### Calculated density, transverse speed of sound, mean nearest-neighbour distance and bulk modulus of crystals that contain cobalt

Using LAMMPS 22 Jul 2025 at the EAM level, we obtain the density, transverse speed of sound, mean nearest-neighbour distance and bulk modulus of 16 crystals that contain cobalt, listed in the table.

```
crystal      structure  density (g/cm³)  transverse speed of sound (km/s)  mean nearest-neighbour distance (Å)  bulk modulus (GPa)
Co2NiPt12         I4/m             19.7                              1.97                               2.6824               284.4
FeCoPd2           P2/m             10.3                              2.38                               2.6433               185.1
CoPdPt            Imm2             14.7                              2.19                               2.6374               253.4
CoNi3Pd2            C2              9.9                              2.21                               2.5847               147.9
Fe2CoNi3Pt2       Pmmm             13.1                              2.03                               2.5393               188.3
Fe2CoPd           Pmmm              9.2                              2.17                               2.5388               154.7
Fe2CoCu           Cmmm              8.3                              2.23                               2.5356               131.1
Co3Ni3Pd2           Pm              9.7                              2.41                               2.5218               160.2
Co2CuPt             Cm             13.2                              2.04                               2.5183               181.6
Fe2CoNi2        I4/mmm              8.5                              2.56                               2.5054               149.7
Co7Cu             Cmm2              8.8                              2.73                               2.5010               180.9
Co3Ni2Cu3         P2/m              8.9                              2.78                               2.4994               159.2
CoNi2Cu           R-3m              8.9                              2.89                               2.4972               160.6
Co4NiCu             Cm              8.8                              2.75                               2.4963               172.2
CoNi8           I4/mmm              8.9                              3.05                               2.4885               179.7
FeCo         CsCl type              8.4                              2.86                               2.4537               187.9
```

CoNi8 gives the highest transverse speed of sound, 3.05 km/s. At the other end, Co2NiPt12 gives 1.97 km/s. In most cases a higher transverse speed of sound comes with a smaller mean nearest-neighbour distance.

A comparison of FeCoPd2 and Co2CuPt runs against this tendency. FeCoPd2 has the higher transverse speed of sound of the two (2.38 km/s against 2.04 km/s), while its mean nearest-neighbour distance (2.6433 Å) is larger than that of Co2CuPt (2.5183 Å). The 4 crystals that contain platinum have a mean transverse speed of sound of 2.06 km/s, and the others have one of 2.58 km/s.